**Results for crystals that contain sulfur: volume per atom, band gap and density**

The values in this table come from PBE calculations in VASP and cover the volume per atom, band gap and density of 9 crystals that contain sulfur.

| crystal | structure | volume per atom (Å³) | band gap (eV) | density (g/cm³) |
|---|---|---|---|---|
| BeSO4 | I-4 | 12.31 | 6.929 | 2.362 |
| Mg5Te2S3 | I-4m2 | 27.08 | 1.937 | 2.900 |
| BiSb3Te4S2 | Cm | 32.24 | 0.353 | 5.917 |
| ZrTiS4 | P-4m2 | 19.60 | 0.262 | 3.775 |
| ScCr2CuS4 | P4/mmm | 16.60 | 0.000 | 4.260 |
| Pb2AsPS6 | C2/m | 21.64 | 0.000 | 5.469 |
| Hf2Ni3S2 | R-3m | 14.76 | 0.000 | 9.595 |
| Ta3S4 | P6_3/m | 19.34 | 0.000 | 8.233 |
| Sn4TeSeS2 | Pmmm | 27.77 | 0.000 | 5.573 |

- A larger band gap tends to go with a lower density in this table.
- BiSb3Te4S2 departs from this tendency: its band gap is larger than that of ScCr2CuS4 (0.353 eV against 0.000 eV), yet its density is higher (5.917 g/cm³ against 4.260 g/cm³).
- Of all entries, Hf2Ni3S2 reaches the highest density (9.595 g/cm³), while BeSO4 shows the lowest (2.362 g/cm³).